## Selected films with (10-10) faces that contain iron and their calculated work function and maximum atomic spin moment

Listed below are 16 films with (10-10) faces that contain iron together with their work function and maximum atomic spin moment. These quantities were computed with PBEsol, and the calculations were run in VASP.

| crystal | crystal structure | film | work function (eV) | max. spin moment of an atom (μB) |
|---|---|---|---|---|
| NbFe2(10-10) | P6_3/mmc | 8.1 Å | 4.289 | 2.0 |
| Fe5Si2Ge3(10-10) | – | 7 Å, Si at the surface | 4.731 | 2.2 |
| CrFe2(10-10) | – | 10 Å, Fe at the surface | 4.524 | 2.3 |
| FeCo(10-10) | R-3m | 3.6 Å | 4.644 | 2.8 |
| Cr3Fe4Ni2(10-10) | – | 10 Å, Ni at the surface | 5.037 | 2.0 |
| Fe5Ge3Pb2(10-10) | – | 7 Å, Pb at the surface | 4.183 | 2.1 |
| FeGe(10-10) | – | 7 Å, Ge at the surface | 4.585 | 2.1 |
| MnFeTe2(10-10) | P-3m1 | 7.0 Å | 4.505 | 3.5 |
| Be2Fe(10-10) | P6_3/mmc | 10.8 Å | 4.812 | 2.3 |
| Ga2Fe5Ge3(10-10) | – | 7 Å, Ga at the surface | 4.470 | 2.1 |
| FeSb(10-10) | NiAs type | 6.8 Å | 4.635 | 1.7 |
| Fe5Ge3Sn2(10-10) | – | 7 Å, Sn at the surface | 4.386 | 2.1 |
| FeSe(10-10) | NiAs type | 6.4 Å | 4.900 | 1.8 |
| FeSn(10-10) | P6/mmm | 12.0 Å | 4.362 | 2.1 |
| HfFeGe(10-10) | P-62m | 11.2 Å | 4.045 | 2.0 |
| CrFeSb2(10-10) | P-3m1 | 13.6 Å | 4.586 | 2.9 |

- The largest work function in the table belongs to Cr3Fe4Ni2(10-10), with 5.037 eV. The smallest work function is that of HfFeGe(10-10), with 4.045 eV.
- The values given here reveal no systematic dependence of the maximum atomic spin moment on the work function.
- Among the crystals in the table, 6 contain germanium. Their mean work function is 4.400 eV, compared with 4.629 eV for the remainder.